Calculated effective hole mass and formation energy for crystals that contain cadmium

The table gives effective hole mass and formation energy for 10 crystals that contain cadmium, calculated with TPSS in VASP 6.6.1. Mean atomic masses come from the formulas, not from the calculations.

| crystal | mean atomic mass (u) | hole mass (mₑ) | formation energy (eV/atom) |
|---|---|---|---|
| Zn3CdO4 (I-42m) | 46.6 | 0.203 | -1.30 |
| Mg3CdS4 (Cm) | 39.2 | 0.657 | -1.28 |
| Mg3CdSe2S2 (Pm) | 50.9 | 0.674 | -1.21 |
| Mg3CdSe2S2 (Cm) | 50.9 | 0.596 | -1.21 |
| MgCdTeS (R3m) | 74.1 | 0.288 | -0.83 |
| MgCd2Se2S (P3m1) | 73.2 | 0.544 | -0.82 |
| MgZnCd8Se10 (Pm) | 88.9 | 0.237 | -0.67 |
| CdSe (wurtzite) | 95.7 | 0.206 | -0.60 |
| CdPbSe2 (R-3m) | 119.4 | 0.463 | -0.56 |
| Cd3Te2Se (Imm2) | 111.9 | 0.171 | -0.47 |

Formation energy ranges from -1.30 eV/atom for Zn3CdO4 to -0.47 eV/atom for Cd3Te2Se. Where the mean atomic mass is higher, the formation energy is mostly higher too. Zn3CdO4 and Mg3CdS4 go against this tendency. The mean atomic mass of Zn3CdO4 is 46.6 u and that of Mg3CdS4 is 39.2 u, but the formation energy of Zn3CdO4, -1.30 eV/atom, is lower than that of Mg3CdS4, -1.28 eV/atom. For the 5 crystals that contain sulfur, the formation energy averages -1.07 eV/atom. The remaining crystals average -0.72 eV/atom.